A table of ionisation energy, electron affinity and band gap for films that contain nitrogen

Collected here are 12 films that contain nitrogen together with their ionisation energy, electron affinity and band gap, as calculated in VASP 6.6.1 with HSEsol. Before these calculations, the structures were relaxed with PBE, which is not the method used for the values themselves.

```
crystal            crystal structure                    film  ionisation energy (eV)  electron affinity (eV)  band gap (eV)
Ge6As2N4O3(110)                    –  9 Å, As at the surface                    5.96                    5.02           0.94
InN(11-20)                  wurtzite                   5.4 Å                    5.95                    4.78           1.17
YSc3In3Bi2N9(010)                  –  7 Å, Bi at the surface                    4.16                    2.91           1.25
GaIn2N3(100)                   I-4m2                   6.9 Å                    6.08                    4.66           1.42
AlGaPN(11-20)                    R3m                   7.1 Å                    5.94                    4.18           1.76
Sc2GaN3(10-10)                 P-3m1                  10.9 Å                    4.99                    3.04           1.95
YScAlInN4(010)                    Cm                   8.8 Å                    4.82                    2.59           2.24
AlB2N3(100)                     Imm2                   4.1 Å                    6.40                    3.96           2.44
Si3N4(0001)                   P6_3/m                   7.3 Å                    6.66                    3.51           3.15
Al2PN(11-20)                    P3m1                   3.5 Å                    6.38                    2.86           3.52
AlN(10-10)                  wurtzite                   8.1 Å                    6.52                    2.84           3.68
BN(11-20)                   wurtzite                   7.7 Å                    7.57                    2.20           5.37
```

Of the crystals in the table, BN(11-20) has the highest ionisation energy, at 7.57 eV, while YSc3In3Bi2N9(010) has the lowest, at 4.16 eV. Crystals with a larger band gap tend to have a higher ionisation energy as well. Not every pair fits, however. Compared with Ge6As2N4O3(110), YScAlInN4(010) has the larger band gap, 2.24 eV against 0.94 eV, and still its ionisation energy of 4.82 eV is lower than the 5.96 eV of Ge6As2N4O3(110). A mean ionisation energy of 4.66 eV belongs to the 3 crystals that contain scandium, and one of 6.38 eV to all the others.